### Results for crystals of space group P3m1 that contain selenium: lattice parameter a and band gap

The table below gives the lattice parameter a and band gap of 9 crystals of space group P3m1 that contain selenium. All values were calculated with PBEsol in VASP.

```
crystal        a (Å)  band gap (eV)
Zn5PbTe5Se      4.26            0.2
AlAgSe2         3.70            0.9
Hg2SeS          4.25            0.0
In3TeSeS        4.15            0.0
MgZnCd4Te4Se2   4.43            0.4
Zn8SeS7         3.81            1.6
Cd4Hg2Te5Se     4.55            0.0
ZnBe3Se4        3.71            2.4
ZnCd3Se4        4.22            0.6
```

Of the crystals in the table, Cd4Hg2Te5Se has the largest lattice parameter a (4.55 Å) and AlAgSe2 the smallest (3.70 Å). As a rule, the band gap is smaller where the lattice parameter a is larger, though the rule is not strict. One exception is MgZnCd4Te4Se2. Its lattice parameter a is larger than that of In3TeSeS (4.43 Å against 4.15 Å), and still its band gap, at 0.4 eV, is larger than that of In3TeSeS, at 0.0 eV.